In this example, 9 crystals of two elements are compared. Their density and volume per atom were calculated with rigid-ion Morse, using LAMMPS. No calculation is needed for the mean atomic mass, since it follows from the formula of each crystal.

```
crystal,structure,mean atomic mass (u),density (g/cm³),volume per atom (Å³)
TiO2,P4_12_12,27,1.899,23.277
SiO2,I4/mmm,20,1.884,17.650
GeO2,P6_422,35,3.388,17.091
Sc2O3,Pna2_1,28,3.648,12.553
SnO2,rutile,50,6.971,11.967
GeO2,Pbcn,35,6.194,9.349
ZnO,rock salt,41,7.463,9.053
MgO,CsCl type,20,3.727,8.978
Al2O3,Pna2_1,20,3.904,8.674
```

The largest volume per atom in the table is found for TiO2 (23.277 Å³), and the smallest volume per atom for Al2O3 (8.674 Å³). In general, the density tends to be lower where the volume per atom is larger. This is a tendency, not a strict rule.

Not all crystals follow the trend, as SnO2 and MgO show. The volume per atom is larger for SnO2 (11.967 Å³ versus 8.978 Å³), but the density of SnO2, 6.971 g/cm³, is higher than that of MgO, 3.727 g/cm³. The higher density of SnO2 may seem surprising, since its volume per atom is larger than that of MgO. The reason is that its atoms are heavier on average, 50 u against 20 u. If ZnO is compared with MgO, almost equal values of volume per atom are found, 9.053 Å³ and 8.978 Å³. The density is clearly different, though: 7.463 g/cm³ and 3.727 g/cm³.